## Films with (11-20) faces: calculated surface energy and mean nearest-neighbour distance

The table below lists the surface energy and mean nearest-neighbour distance of 7 films with (11-20) faces, calculated with MACE-MPA-0+D3(BJ) in MACE 0.3.16.

| crystal | crystal structure | film | surface energy (J/m²) | mean nearest-neighbour distance (Å) |
|---|---|---|---|---|
| MgTe(11-20) | wurtzite | 20.5 Å | 0.5 | 2.76 |
| Al2InP2N(11-20) | P3m1 | 3.7 Å | 0.6 | 2.12 |
| GaAlSb2(11-20) | R3m | 4.4 Å | 0.6 | 2.64 |
| GaAlAs2(11-20) | P3m1 | 6.1 Å | 0.8 | 2.43 |
| SrMg2CO(11-20) | P3m1 | 7.5 Å | 1.1 | 2.14 |
| LiNbO3(11-20) | R3c | 7.8 Å | 1.3 | 1.90 |
| ScAlN2(11-20) | R-3m | 9.2 Å | 3.1 | 2.00 |

Sorting the table by mean nearest-neighbour distance shows the surface energy mostly decreasing as the mean nearest-neighbour distance increases. GaAlAs2(11-20) goes against the trend when set beside Al2InP2N(11-20). Its mean nearest-neighbour distance is larger, 2.43 Å against 2.12 Å, while its surface energy is higher, 0.8 J/m² against 0.6 J/m².